Table of defect formation energy and density of states near the Fermi level for point defects in crystals that contain tellurium

This table gives the defect formation energy and density of states near the Fermi level of 17 point defects in crystals that contain tellurium. The values come from r2SCAN+D3(BJ) calculations run in VASP 6.6.1.

```
crystal     crystal structure                                                     defect  defect formation energy (eV)  DOS within 0.4 eV of the Fermi level (states/eV per atom)
PtTe2               CdI2 type                           O interstitial, cell of 28 atoms                         -0.20                                                        0.3
Cu2TeSe                  Pmm2                               Se vacancy, cell of 31 atoms                          1.02                                                        0.5
Ta2W2TeS7                P3m1           Te-on-S antisite (site 3 of 7), cell of 36 atoms                          1.28                                                        0.4
NiTeSe                   P3m1                               Te vacancy, cell of 26 atoms                          1.33                                                        0.5
InSb3Te6                  R3m                 Te vacancy (site 5 of 6), cell of 29 atoms                          1.63                                                        0.2
HfTe2               CdI2 type                               Te vacancy, cell of 26 atoms                          1.76                                                        0.4
Sb8Te3                   R-3m                          Sb interstitial, cell of 34 atoms                          2.04                                                        0.3
MoTe2                  P2_1/m                           C interstitial, cell of 25 atoms                          2.30                                                        0.3
TiSnTe2Se2                 Pm                        Sn-on-Ti antisite, cell of 24 atoms                          2.34                                                        0.3
TiTe2               CdI2 type                               Te vacancy, cell of 26 atoms                          2.43                                                        0.6
NbMoTeSe3                P3m1                 Se vacancy (site 2 of 3), cell of 23 atoms                          2.63                                                        0.3
Hf2TeSeS2                P3m1                          Te interstitial, cell of 25 atoms                          2.79                                                        0.1
Hf5Te3Se7                P3m1                 Te vacancy (site 1 of 3), cell of 44 atoms                          3.14                                                        0.3
Zr3TiTe7Se               P3m1          Ti-on-Te antisite (site 2 of 7), cell of 36 atoms                          3.84                                                        0.6
HfTaTeSe3                  Pm                 Se vacancy (site 4 of 6), cell of 23 atoms                          3.96                                                        0.5
ZrHfTe2Se2               P3m1                               Hf vacancy, cell of 23 atoms                          5.23                                                        0.2
Hf2TeSe2S                  Pm  Hf vacancy (next to 2 S, 3 Se and 1 Te), cell of 23 atoms                          7.00                                                        0.3
```

The highest defect formation energy in the table belongs to the Hf vacancy in Hf2TeSe2S, at 7.00 eV. The lowest belongs to the O interstitial in PtTe2, at -0.20 eV. In this table, the density of states near the Fermi level does not follow the defect formation energy in any clear way. Split the table by whether the crystals contain hafnium. The 6 that do have a mean defect formation energy of 3.98 eV. The others average 1.88 eV.

Defect energies are given for neutral defects. The reference for exchanged atoms is the pure elements.